The band gap, electron affinity and ionisation energy of films that contain oxygen

The table below lists the band gap, electron affinity and ionisation energy of 12 films that contain oxygen, all calculated with LDA in VASP. The crystal structures had already been relaxed with r2SCAN before these calculations were made.

| crystal | crystal structure | film | band gap (eV) | electron affinity (eV) | ionisation energy (eV) |
|---|---|---|---|---|---|
| SrBi2O6(11-20) | P-31m | 11.2 Å | 0.8 | 6.4 | 7.22 |
| Ge2SnO6(001) | C2/c | 7.9 Å | 1.0 | 6.5 | 7.45 |
| HfSnO4(100) | Cmmm | 10.2 Å | 1.1 | 6.5 | 7.57 |
| V2O5(010) | Pmmn | 5.8 Å | 1.4 | 5.5 | 6.93 |
| GeO2(001) | P4_12_12 | 9.0 Å | 2.1 | 6.1 | 8.25 |
| NbBiO4(110) | Cmc2_1 | 7.6 Å | 2.3 | 4.7 | 7.05 |
| BaMgC2O6(11-20) | R-3m | 7.5 Å | 3.7 | 3.0 | 6.70 |
| ThSiO4(110) | I4_1/amd | 7.6 Å | 4.0 | 3.3 | 7.27 |
| CsReO4(001) | I4_1/amd | 14.7 Å | 4.1 | 3.5 | 7.64 |
| YClO(100) | P4/nmm | 9.7 Å | 4.2 | 2.0 | 6.21 |
| CO2(100) | P4_12_12 | 4.0 Å | 4.6 | 3.6 | 8.27 |
| CaSO4(100) | Cmcm | 3.5 Å | 5.1 | 2.3 | 7.45 |

A larger band gap tends to go with a smaller electron affinity in this table. The trend is not without exceptions. The band gap of CO2(100) is larger than that of BaMgC2O6(11-20), 4.6 eV compared with 3.7 eV, but the electron affinity of CO2(100) is larger: 3.6 eV against 3.0 eV. For band gap, CaSO4(100) sits at the upper end of the table with 5.1 eV and SrBi2O6(11-20) at the lower end with 0.8 eV.